Computed volume per atom and density for a set of crystals of two elements

Here we compare 12 crystals of two elements in terms of their volume per atom and density. The values were computed with PBE, using VASP 6.6.1. The mean atomic mass column needs no calculation, since it is fixed by the formula of each crystal.

| crystal | structure | volume per atom (Å³) | mean atomic mass (u) | density (g/cm³) |
|---|---|---|---|---|
| TaH5 | F-43m | 5.1 | 31 | 10.0 |
| AlN | I-4m2 | 10.4 | 20 | 3.3 |
| GaB2 | Immm | 11.7 | 30 | 4.3 |
| AlCu2 | P6/mmm | 13.1 | 51 | 6.5 |
| LiCl | Pm | 17.1 | 21 | 2.1 |
| WSb | CsCl type | 18.5 | 153 | 13.7 |
| Ge3N | R-3m | 19.9 | 58 | 4.8 |
| Ag2As3 | P-3m1 | 21.1 | 88 | 6.9 |
| Mo2Sn3 | P4mm | 24.3 | 110 | 7.5 |
| BeTe | I4_1/amd | 29.5 | 68 | 3.8 |
| Cd3I | Cu3Au type | 30.1 | 116 | 6.4 |
| Pb2Bi | rutile | 44.3 | 208 | 7.8 |

As a rule, crystals with a higher density also tend to have a higher mean atomic mass, though the tendency is not strict. One exception is TaH5: its density of 10.0 g/cm³ is higher than that of Cd3I (6.4 g/cm³), but its mean atomic mass, 31 u, is lower than the 116 u of Cd3I.

Density is the mean atomic mass divided by the volume per atom. For Cd3I the heavier atoms are outweighed by the larger volume, 30.1 Å³ compared with 5.1 Å³ for TaH5, and so Cd3I is less dense. The density spans a range from 2.1 g/cm³ for LiCl to 13.7 g/cm³ for WSb.